# A comparison of net spin moment per atom, degree of spin polarisation near the Fermi level and Drude plasma energy in crystals of three elements

The table gives calculated values of the net spin moment per atom, degree of spin polarisation near the Fermi level and Drude plasma energy for 7 crystals of three elements. The calculations were done in VASP 6.6.1 with PBE.

```
crystal  structure  net moment per atom (μB)  degree of spin polarisation (%)  Drude plasma energy (eV)
Co2NiCu     I4/mmm                      0.97                               73                      6.10
Fe2NiPt       P3m1                      1.61                               65                      5.81
CoNiPd2       Pmm2                      0.81                               75                      5.80
FeNi2Ir      P-3m1                      1.14                               36                      5.44
AlCo2Ni      P-6m2                      0.83                               64                      4.75
CoCu2Ru    Heusler                      0.76                               43                      4.33
TiAlP2       P-4m2                      0.22                               67                      2.43
```

The Drude plasma energy and the net spin moment per atom seem to follow each other: in most cases, a crystal with a higher Drude plasma energy also has a larger net spin moment per atom. Co2NiCu and Fe2NiPt go against this tendency. Co2NiCu has the higher Drude plasma energy of the two (6.10 eV against 5.81 eV), but its net spin moment per atom (0.97 μB) is smaller than that of Fe2NiPt (1.61 μB).